For 10 point defects in crystals that contain nickel, the table gives the maximum atomic spin moment and density of states near the Fermi level as obtained from LDA calculations carried out with FLEUR. The crystal structures used here had been relaxed beforehand with PBE.

| crystal | crystal structure | defect | max. spin moment of an atom (μB) | DOS within 0.4 eV of the Fermi level (states/eV per atom) |
|---|---|---|---|---|
| CoNiPd2 | P4/mmm | 12.5% Cu | 1.97 | 1.5 |
| Co3Ni2Pt2 | I4/mmm | 25% Ag | 1.75 | 1.4 |
| Fe2CoNi | P4/mmm | 25% Cu | 2.64 | 1.2 |
| Fe3Ni2 | P4/mmm | 25% Co | 2.54 | 1.2 |
| FeNiPt2 | P4/mmm | 25% Al | 2.85 | 1.1 |
| GaNi3 | Cu3Au type | Bi-doped, cell of 32 atoms | 0.00 | 0.9 |
| Co2NiCu3 | P-3m1 | 25% Pd | 1.66 | 0.9 |
| MnNiGe | P6_3/mmc | 25% Al, −2% biaxial strain in the (0001) plane | 2.64 | 0.8 |
| AlNi | P4/mmm | 25% Fe, −1% biaxial strain in the (001) plane | 0.51 | 0.5 |
| MnNi2Sb | Heusler | 25% Li | 3.56 | 0.5 |

If the crystals are sorted by maximum atomic spin moment, their density of states near the Fermi level shows no clear pattern. Among the entries, 4 crystals contain cobalt. Their density of states near the Fermi level averages 1.2 states/eV per atom, while the others average 0.8 states/eV per atom.